# Band gaps across a set of crystals of space group Pmn2_1

The table summarizes PBE0@PBE results from GPAW for the band gaps of 8 crystals of space group Pmn2_1. We used crystal structures relaxed earlier with PBE. Only the mean atomic mass is not computed here. It is fixed by the formula of each crystal.

| crystal | mean atomic mass (u) | band gap (eV) |
|---|---|---|
| TaNbSe5 | 95.5 | 2.22 |
| In2SeS | 85.2 | 2.52 |
| TaNbS5 | 62.0 | 2.61 |
| TaNbO5 | 50.6 | 4.77 |
| CdSeO4 | 42.6 | 4.55 |
| Al2SeS | 41.2 | 3.11 |
| YHO2 | 30.5 | 7.19 |
| SrCaH4 | 22.0 | 4.74 |

- At one end of the range sits YHO2, with a band gap of 7.19 eV. At the other end is TaNbSe5, with 2.22 eV.
- In this set the band gap and the mean atomic mass pull in opposite directions: where the band gap is larger, the mean atomic mass is mostly lower.
- Not every crystal follows this pattern. Compare TaNbO5 and Al2SeS, whose band gap values are 4.77 eV and 3.11 eV, respectively. Although the band gap of TaNbO5 is larger, its mean atomic mass (50.6 u) is higher than that of Al2SeS (41.2 u).